For 8 crystals that contain oxygen, the densities of states near the Fermi level were calculated with PBE+D3(BJ), using Quantum ESPRESSO. The values are collected below. Structural relaxation was done first, with PBE, and the calculations here were run on the resulting structures. The mean atomic mass needs no calculation of the crystal. It is fixed by the chemical formula.

| crystal | mean atomic mass (u) | DOS within 0.2 eV of the Fermi level (states/eV per atom) |
|---|---|---|
| MgCuO2 (P-6m2) | 30.0 | 0.46 |
| CuO (P4_2/mmc) | 39.8 | 0.57 |
| Ca2CuSbO4 (P4/mmm) | 41.2 | 0.22 |
| Sr2CuO3 (Immm) | 47.8 | 0.12 |
| Ca2CuBiO4 (P4/mmm) | 52.1 | 0.20 |
| K5AuCO (R3m) | 52.6 | 0.83 |
| Cu2SeO (P-4m2) | 55.5 | 0.44 |
| LaCuSbO (P4/nmm) | 85.1 | 0.32 |

In this table the mean atomic mass and the density of states near the Fermi level show no clear relation. Compare Ca2CuBiO4 and K5AuCO. Their mean atomic masses nearly match (52.1 u against 52.6 u), while their densities of states near the Fermi level are clearly apart (0.20 states/eV per atom against 0.83 states/eV per atom).